Maximum shift of a host atom and maximum gap near the Fermi level of point defects in crystals that contain oxygen from calculation

Here I collect 11 point defects in crystals that contain oxygen and give their maximum shift of a host atom and maximum gap near the Fermi level, each calculated with PBE using VASP.

```
crystal     crystal structure                                                     defect  max. shift of a host atom (Å)  max. gap near the Fermi level (eV)
ScAlO3                    R3c                        Sc-on-Al antisite, cell of 40 atoms                            0.1                                4.48
RbLaO2                   R-3m                           O interstitial, cell of 29 atoms                            0.5                                3.48
AlGa2InO6                  R3                        Ga-on-In antisite, cell of 40 atoms                            0.2                                2.32
SrTiO3       cubic perovskite                               Sr vacancy, cell of 39 atoms                            0.1                                1.94
LiNbO3                    R-3                          Nb interstitial, cell of 41 atoms                            0.5                                1.93
MgZnO2                 Pmc2_1                           H interstitial, cell of 33 atoms                            0.7                                1.92
RbNbO3                   P4mm                               Rb vacancy, cell of 29 atoms                            0.2                                1.80
HfTiSi2O8                Cmmm   O vacancy (next to 1 Hf, 1 O and 2 Si), cell of 23 atoms                            0.4                                1.73
Mg2ZnCdO4                  Pm                        Mg-on-Zn antisite, cell of 32 atoms                            0.0                                1.30
SnO2                 I4_1/amd                          Li interstitial, cell of 31 atoms                            0.1                                1.18
AlIn2Cu3O6               C2/m  O vacancy (next to 2 Al, 1 Cu and 1 In), cell of 35 atoms                            0.7                                1.10
```

The maximum gap near the Fermi level ranges from 1.10 eV for the O vacancy in AlIn2Cu3O6 to 4.48 eV for the Sc-on-Al antisite in ScAlO3. As far as this table goes, the maximum shift of a host atom does not follow the maximum gap near the Fermi level in any recognisable way. Compare the Sr vacancy in SrTiO3 with the Nb interstitial in LiNbO3. With 1.94 eV and 1.93 eV, the two are almost alike in maximum gap near the Fermi level, yet the maximum shift of a host atom is 0.1 Å for the Sr vacancy in SrTiO3 and 0.5 Å for the Nb interstitial in LiNbO3.